## Work function and surface energy of films with (100) faces: calculated values

This table gives calculated values of the work function and surface energy for 10 films with (100) faces. The calculations used r2SCAN and were carried out in VASP 6.6.1.

| crystal | crystal structure | film | work function (eV) | surface energy (J/m²) |
|---|---|---|---|---|
| VO2(100) | Pnma | 9.3 Å | 5.9 | 0.55 |
| In3Ru(100) | P4_2/mnm | 10.5 Å | 4.1 | 1.52 |
| Ru2Si(100) | Pnma | 5.2 Å | 4.3 | 2.51 |
| YCu2Si2(100) | I4/mmm | 3.9 Å | 4.0 | 1.70 |
| CeCu2Si2(100) | I4/mmm | 6.0 Å | 4.0 | 1.74 |
| Al3Ni2Ru(100) | Cmmm | 4.0 Å | 4.8 | 2.19 |
| MgPd2Pt5(100) | I4/mmm | 3.9 Å | 5.1 | 1.99 |
| Hf2TaSi2(100) | P4/mbm | 16.9 Å | 4.0 | 2.80 |
| CrP2(100) | C2/m | 14.1 Å | 4.7 | 1.50 |
| ThCoSi3(100) | I4mm | 10.3 Å | 4.0 | 1.40 |

Among the crystals in the table, Hf2TaSi2(100) has the highest surface energy, at 2.80 J/m², and VO2(100) has the lowest surface energy, at 0.55 J/m². Within this table, the surface energy and the work function show no clear relation to each other.